**Computed band gap and ionisation energy across films with (001) faces that contain silicon**

This table gives the band gap and ionisation energy of 8 films with (001) faces that contain silicon as calculated with r2SCAN in VASP. Before these calculations, the crystal structures had been relaxed with PBE.

\begin{tabular}{lrrrr}
\hline
crystal & crystal structure & film & band gap (eV) & ionisation energy (eV) \\
\hline
SiO2(001) & – & 9 Å, O at the surface & 4.08 & 8.5 \\
SiGeO4(001) & P2/c & 4.7 Å & 4.27 & 8.3 \\
Si5S2O8(001) & – & 9 Å, S at the surface & 3.33 & 7.4 \\
PtSiS(001) & P2\_13 & 11.7 Å & 0.73 & 5.7 \\
Si(001) & C2/m & 4.7 Å, H-capped & 2.09 & 5.4 \\
Si3Ge(001) & C2/m & 20.0 Å, H-capped & 1.00 & 4.8 \\
Si2Ge(001) & C2/c & 16.2 Å, H-capped & 0.83 & 4.6 \\
HfSi2O6(001) & – & 8 Å, Hf at the surface & 1.46 & 2.7 \\
\hline
\end{tabular}

In most pairs of crystals, the one with the higher ionisation energy also has the larger band gap. Compare PtSiS(001) with HfSi2O6(001): although PtSiS(001) has the higher ionisation energy, 5.7 eV as opposed to 2.7 eV, its band gap (0.73 eV) is smaller than that of HfSi2O6(001) (1.46 eV).